**Calculated density and Young's modulus of crystals of space group Pm**

We look at the density and Young's modulus of 7 crystals of space group Pm. The numbers are calculated, not measured. The method is SevenNet-0+D3(BJ), and the program is SevenNet.

| crystal | density (g/cm³) | Young's modulus (GPa) |
|---|---|---|
| CdHg5Se5S | 7.432 | 22 |
| Sb4SeS3I4 | 5.482 | 23 |
| GeSn3Se7S | 5.737 | 26 |
| InSb3Te5Se | 6.579 | 31 |
| Ga3In5Se5S3 | 4.949 | 37 |
| Mo2TeSeS2 | 6.397 | 44 |
| Mo4TeSe7 | 7.101 | 46 |

- The density does not follow the Young's modulus in any clear way. Neither rises nor falls with the other.
- The 3 crystals that contain tellurium have a mean density of 6.692 g/cm³. The others have a mean of 5.900 g/cm³.
- Of all crystals in the table, CdHg5Se5S has the highest density, at 7.432 g/cm³. The lowest density belongs to Ga3In5Se5S3, at 4.949 g/cm³.